## Results for crystals of three elements: bulk modulus and elastic constant C11

The following table summarises the bulk modulus and elastic constant C11 obtained so far for 12 crystals of three elements. Every value comes from a calculation with PET-OMAD-S, run in UPET.

| crystal | bulk modulus (GPa) | C11 (GPa) |
|---|---|---|
| SrRu2P2 (I4/mmm) | 87.66 | 239 |
| Sc2ZnS4 (spinel) | 79.01 | 116 |
| Sc3InN (Pm-3m) | 108.03 | 215 |
| ScTi6W (P-6m2) | 120.12 | 177 |
| Ga3InSb4 (P-43m) | 47.68 | 70 |
| NiBiO3 (R3c) | 140.22 | 239 |
| GeSnO3 (cubic perovskite) | 167.54 | 307 |
| Pt2NCl (P-4m2) | 139.42 | 195 |
| AlPt5P (P4/mmm) | 230.65 | 317 |
| InBSb2 (R3m) | 55.83 | 72 |
| KRh2P2 (I4/mmm) | 54.87 | 148 |
| Hf4ZnSi (I422) | 116.23 | 187 |

Among these crystals, AlPt5P has the highest elastic constant C11, at 317 GPa, while Ga3InSb4 has the lowest, at 70 GPa. On the whole, crystals with a higher elastic constant C11 also tend to have a higher bulk modulus, although the trend is not without exceptions. Against this trend, SrRu2P2 combines a higher elastic constant C11 than ScTi6W (239 GPa versus 177 GPa) with a bulk modulus that is lower (87.66 GPa versus 120.12 GPa). Taking the mean elastic constant C11 separately, we obtain 119 GPa for the 3 crystals that contain indium and 214 GPa for all others.